Debye temperature, estimated Vickers hardness, formation energy and mean nearest-neighbour distance of crystals of space group Pm that contain nitrogen

The table that follows gathers 10 crystals of space group Pm that contain nitrogen together with their Debye temperature, estimated Vickers hardness, formation energy and mean nearest-neighbour distance. The values are not measured but calculated, with PET-OMat-S as implemented in UPET 0.3.1.

| crystal | elastic Debye temperature (K) | estimated Vickers hardness (GPa) | formation energy (eV/atom) | mean nearest-neighbour distance (Å) |
|---|---|---|---|---|
| B4PN3 | 1440.15 | 36.3 | -0.60 | 1.62 |
| AlGaB2N4 | 888.61 | 19.2 | -0.72 | 1.65 |
| Al4PN3 | 766.81 | 13.1 | -1.02 | 1.96 |
| Ge5SnN8 | 505.29 | 10.4 | -0.01 | 1.87 |
| Al3GaP2N2 | 600.18 | 10.0 | -0.71 | 2.05 |
| Si2GeSn3N8 | 447.21 | 7.9 | -0.17 | 1.85 |
| AlGa2As2N | 387.60 | 7.1 | -0.30 | 2.18 |
| Al4AsP2N | 500.18 | 7.0 | -0.56 | 2.17 |
| Al2Ga4As5N | 351.37 | 6.2 | -0.35 | 2.30 |
| Ga2In2As3N | 279.06 | 4.8 | -0.09 | 2.33 |

There is a tendency, though not a strict one, for the estimated Vickers hardness to increase with the Debye temperature. I note an exception in Al3GaP2N2 and Ge5SnN8. Although Al3GaP2N2 has a higher Debye temperature (600.18 K) than Ge5SnN8 (505.29 K), its estimated Vickers hardness of 10.0 GPa is lower than the 10.4 GPa found for Ge5SnN8.